Each of the 17 crystals of three elements in this table has its mean nearest-neighbour distance, formation energy, effective electron mass and effective hole mass given, calculated with r2SCAN+rVV10 in the unnamed code.

| crystal | structure | mean nearest-neighbour distance (Å) | formation energy (eV/atom) | electron mass (mₑ) | hole mass (mₑ) |
|---|---|---|---|---|---|
| HgPbI4 | R-3m | 3.1314 | -0.776 | 0.5 | 0.892 |
| MgHgI4 | P-4m2 | 2.7805 | -1.009 | 0.4 | 0.849 |
| In4Se3S | P3m1 | 2.6134 | -0.674 | 0.1 | 0.250 |
| ZnPbSe2 | P3m1 | 2.5630 | -0.565 | 0.4 | 0.461 |
| MgSc2Se4 | R-3m | 2.5431 | -1.576 | 2.2 | 1.155 |
| Zr3HfSe12 | Cm | 2.5377 | -1.229 | 0.4 | 0.554 |
| Pb2SO | Pmc2_1 | 2.4464 | -0.824 | 0.4 | 0.667 |
| MgSnO2 | P4mm | 2.0364 | -1.933 | 0.5 | 1.606 |
| YTaO4 | P2_1 | 2.0357 | -3.541 | 1.4 | 1.934 |
| MgZn4O5 | I-4m2 | 1.9639 | -1.898 | 0.2 | 0.768 |
| ZrSi6C7 | R3m | 1.9074 | -0.246 | 0.9 | 0.904 |
| SnTeO4 | Pnma | 1.8835 | -1.001 | 1.0 | 1.778 |
| ZnPb2H6 | P2_1/c | 1.8168 | 0.329 | 0.3 | 0.417 |
| SnSeO4 | Pnma | 1.7438 | -0.973 | 0.9 | 1.357 |
| ZrSi3O8 | P3m1 | 1.6330 | -3.034 | 0.7 | 1.679 |
| Al3B4N7 | Cm | 1.5200 | -1.050 | 0.5 | 1.297 |
| AlB2N3 | Fmm2 | 1.5117 | -1.191 | 0.6 | 1.101 |

Crystals with a larger effective electron mass mostly have a larger effective hole mass too. MgSnO2 and ZrSi6C7 are one counterexample. The effective electron mass of ZrSi6C7 (0.9 mₑ) is larger than that of MgSnO2 (0.5 mₑ), but the effective hole mass of ZrSi6C7 (0.904 mₑ) is smaller than that of MgSnO2 (1.606 mₑ). The 3 crystals that contain zinc have a mean effective electron mass of 0.3 mₑ. The others average 0.8 mₑ.